**Data memo: minimum direct gaps of crystals that contain caesium**

Calculations with PBEsol in VASP gave the minimum direct gaps shown below for 18 crystals that contain caesium. Structures: relaxed in advance with PBE, not with the method used for these values. The column for mean atomic mass follows directly from each formula and involves no calculation of the crystal.

| crystal | mean atomic mass (u) | minimum direct gap (eV) |
|---|---|---|
| CsK5S6 (Amm2) | 43 | 1.6 |
| Cs2Sn2Br3Cl3 (P-4m2) | 85 | 0.7 |
| Cs2Pb2I3Br3 (Pmmm) | 130 | 1.4 |
| CsPbBrCl2 (P4/mmm) | 98 | 1.8 |
| CsAu (CsCl type) | 165 | 1.7 |
| Cs2Au2Br3Cl3 (Fmm2) | 101 | 0.8 |
| Cs2GePbBr6 (P4/mmm) | 103 | 1.0 |
| CsMnI3 (P6_3/mmc) | 114 | 1.8 |
| CsTlClF2 (Imm2) | 82 | 2.7 |
| CsTlF3 (Fm-3m) | 79 | 2.6 |
| Cs2ScInF6 (Fm-3m) | 54 | 4.3 |
| CsPbF3 (Amm2) | 79 | 3.0 |
| CsPbF3 (cubic perovskite) | 79 | 2.8 |
| CsSrBrCl2 (P4/mmm) | 74 | 4.7 |
| Cs2SnI6 (Fm-3m) | 127 | 0.2 |
| CsCdF3 (cubic perovskite) | 60 | 4.0 |
| Cs2Au2I3Cl3 (Fmm2) | 115 | 0.7 |
| Cs3RbPt2Cl12 (P-4m2) | 72 | 1.9 |

Most crystals with a larger minimum direct gap show a lower mean atomic mass. One exception is CsTlClF2 against CsK5S6: CsTlClF2 has the larger minimum direct gap (2.7 eV against 1.6 eV), yet its mean atomic mass is higher (82 u against 43 u).

The 6 crystals that contain fluorine have a mean minimum direct gap of 3.2 eV. The others average 1.5 eV. The minimum direct gap is largest for CsSrBrCl2, at 4.7 eV, and smallest for Cs2SnI6, at 0.2 eV.